Computed change in volume per atom and distance to the site's neighbours for point defects in crystals that contain aluminium

For 6 point defects in crystals that contain aluminium, we calculated the change in volume per atom and distance to the site's neighbours with MACE-MPA-0, using MACE 0.3.16, and the results are collected in the table below.

```
crystal     crystal structure                      defect  change in volume (%)  mean distance to neighbours (Å)
Al2Cu                  I4/mcm                      25% Ta                  6.40                            2.667
AlGaInN3                 P3m1  Hg-doped, cell of 36 atoms                  2.82                            2.293
Al10Cu4Ru                R-3m                    3.33% Cd                  0.88                            2.625
Al3Co                  P4/mmm  Mn-doped, cell of 32 atoms                  0.83                            2.597
AlGa3In4N8               P3m1  Sn-doped, cell of 48 atoms                 -0.15                            2.076
Ti4Al2CN                P-3m1  Ga-doped, cell of 32 atoms                 -0.16                            2.933
```

The largest change in volume per atom in the table belongs to Al2Cu with 25% Ta (6.40 %), and the smallest belongs to Ga-doped Ti4Al2CN (-0.16 %). Across these crystals, knowing the distance to the site's neighbours says little about the change in volume per atom.